Here, 14 point defects in crystals that contain lanthanum are listed with their outward shift of the neighbours, maximum shift of a host atom and defect formation energy. Each value was computed with PET-MAD-S 1.6 in UPET 0.3.1.

```
crystal    crystal structure                                                defect  mean outward shift of neighbours (Å)  max. shift of a host atom (Å)  defect formation energy (eV)
LaPd2Sb2              P4/nmm            Sb vacancy (5-fold site), cell of 29 atoms                                −0.622                           1.73                          2.51
LaIr3                   R-3m           La vacancy (20-fold site), cell of 35 atoms                                −0.068                           0.47                          2.79
LaScSb                I4/mmm                   Sc-on-La antisite, cell of 30 atoms                                −0.066                           0.09                          0.83
LaIr2            cubic Laves                          La vacancy, cell of 23 atoms                                −0.061                           0.48                          1.38
LaIrGe3                 I4mm     Ir-on-Ge antisite (4-fold site), cell of 25 atoms                                −0.017                           0.18                          1.05
LaB6                   Pm-3m                           B vacancy, cell of 27 atoms                                 0.021                           0.12                          2.43
LaOs4As12               Im-3                          Os vacancy, cell of 33 atoms                                 0.022                           0.13                          3.01
La2Mg17             P6_3/mmc           La vacancy (18-fold site), cell of 37 atoms                                 0.024                           0.11                          2.73
LaB5C                   P4mm                           C vacancy, cell of 55 atoms                                 0.037                           0.29                          0.33
La4BiSb3               Pm-3m  La vacancy (next to 2 Bi and 4 Sb), cell of 31 atoms                                 0.057                           0.07                          5.13
LaB4C2                  Amm2                           C vacancy, cell of 27 atoms                                 0.072                           0.26                          0.52
La2CdPd2              P4/mbm                   Cd-on-Pd antisite, cell of 30 atoms                                 0.089                           0.16                          1.26
LaYNi2C4                Pmm2                           Y vacancy, cell of 31 atoms                                 0.149                           0.26                          3.24
LaRh3B2               P6/mmm                    Rh-on-B antisite, cell of 36 atoms                                 0.307                           0.40                          2.13
```

In this table, the maximum shift of a host atom and the outward shift of the neighbours are not clearly related. The mean outward shift of the neighbours differs between two groups. It is −0.210 Å for the 3 crystals that contain antimony. It is 0.052 Å for the others. Among these crystals, the outward shift of the neighbours is largest for the Rh-on-B antisite in LaRh3B2, with 0.307 Å. It is smallest for the Sb vacancy in LaPd2Sb2, with −0.622 Å. Every defect in this list is neutral. Atoms are exchanged with the pure elements to form it, and the energies are given on that basis.